Crystals of space group R-3m: maximum zone-centre phonon frequency without LO shift and mean nearest-neighbour distance

The maximum zone-centre phonon frequency without LO shift and mean nearest-neighbour distance given here for 11 crystals of space group R-3m are computed values. They come from PBEsol calculations carried out with VASP 6.6.1.

| crystal | max. phonon at Γ, no LO shift (cm⁻¹) | mean nearest-neighbour distance (Å) |
|---|---|---|
| Cd2TeSe | 135.5 | 2.878 |
| MgTi | 269.4 | 2.884 |
| SnPb4Se3S2 | 220.9 | 2.973 |
| Ag2Ge2O3 | 642.1 | 2.084 |
| BeSnSe2 | 296.0 | 2.616 |
| LiVO2 | 608.0 | 2.008 |
| Sr2CuBrO2 | 644.7 | 2.239 |
| Ni3O2 | 697.1 | 1.768 |
| Ba2BrN | 346.6 | 2.948 |
| Ti2C | 654.7 | 2.096 |
| KHF2 | 1652.5 | 1.521 |

Of all crystals listed, KHF2 has the highest maximum zone-centre phonon frequency without LO shift (1652.5 cm⁻¹). Cd2TeSe has the lowest maximum zone-centre phonon frequency without LO shift (135.5 cm⁻¹). Crystals with a larger mean nearest-neighbour distance tend to have a lower maximum zone-centre phonon frequency without LO shift. The trend is not strict.

Compare Sr2CuBrO2 with LiVO2. The mean nearest-neighbour distance is 2.239 Å for Sr2CuBrO2 and 2.008 Å for LiVO2. The maximum zone-centre phonon frequency without LO shift, however, is 644.7 cm⁻¹ for Sr2CuBrO2 and 608.0 cm⁻¹ for LiVO2, so that of Sr2CuBrO2 is higher. The mean maximum zone-centre phonon frequency without LO shift is 217.5 cm⁻¹ for the 3 crystals that contain selenium. It is 689.4 cm⁻¹ for all other crystals listed.